## The substitution energy and maximum gap near the Fermi level of vanadium-doped crystals that contain oxygen

For 12 vanadium-doped crystals that contain oxygen, we calculated the substitution energy and maximum gap near the Fermi level with PBEsol, using Quantum ESPRESSO 7.5. The results are collected in the table below.

\begin{tabular}{lrrrr}
\hline
crystal & crystal structure & defect & substitution energy (eV) & max. gap near the Fermi level (eV) \\
\hline
Li4GeO4 & Cmcm & V-doped, cell of 36 atoms & -1.23 & 3.5 \\
ZrTi3O8 & Pm & V-doped, cell of 24 atoms & 2.37 & 2.7 \\
Li2ZrWO6 & R3 & V-doped, cell of 40 atoms & 2.30 & 2.6 \\
NaLiCrO4 & Cmcm & V-doped, cell of 28 atoms & 0.38 & 2.5 \\
MgMoO4 & P2/c & V-doped, cell of 24 atoms & 1.24 & 2.4 \\
LaAlO3 & R-3c & V-doped, cell of 40 atoms & 5.49 & 1.5 \\
BaSrTi2O6 & R3m & V-doped, cell of 40 atoms & 2.35 & 1.4 \\
WSnO5 & Pm & V-doped, cell of 28 atoms & 1.35 & 1.4 \\
HfGeO4 & Pmn2\_1 & V-doped, cell of 24 atoms & 3.68 & 1.1 \\
Ti2CdSnO6 & R3 & V-doped, cell of 40 atoms & -1.00 & 0.8 \\
MnMoO4 & P2/c & V-doped, cell of 24 atoms & -1.11 & 0.5 \\
WMoO6 & P4cc & V-doped, cell of 32 atoms & 1.03 & 0.3 \\
\hline
\end{tabular}

The maximum gap near the Fermi level and the substitution energy vary largely independently of each other across the table. The substitution energy is highest for V-doped LaAlO3 (5.49 eV) and lowest for V-doped Li4GeO4 (-1.23 eV).

The defects considered here are neutral. Their energies are given for atoms exchanged with the pure elements.